## How crystals of two elements compare in densities

None of the numbers below were measured. The densities of these 10 crystals of two elements were calculated with PBE+D2 in VASP. One property here is not a result of the calculations at all: the mean atomic mass follows from the formula alone.

| crystal | structure | density (g/cm³) | mean atomic mass (u) |
|---|---|---|---|
| LuSe | rock salt | 10.7 | 127 |
| HoSe | rock salt | 9.6 | 122 |
| TmS | rock salt | 8.9 | 100 |
| CoO | WC type | 6.8 | 37 |
| CoO | zinc blende | 5.6 | 37 |
| MoS2 | R-3m | 4.9 | 53 |
| CaIn | CsCl type | 4.8 | 77 |
| GaAs | Amm2 | 4.0 | 72 |
| MgS | rock salt | 2.7 | 28 |
| AlCl | rock salt | 1.9 | 31 |

A higher density mostly comes with a higher mean atomic mass. Compare CoO (WC type) with CaIn. CoO (WC type) has a higher density, 6.8 g/cm³ against 4.8 g/cm³, and still its mean atomic mass, at 37 u, is lower than that of CaIn, at 77 u. CaIn is the less dense of the two even though its atoms are heavier. The reason is that they take up more room: 26.91 Å³ per atom against 9.20 Å³ for CoO (WC type). Density is mean atomic mass divided by volume per atom, so the extra volume more than cancels the extra mass.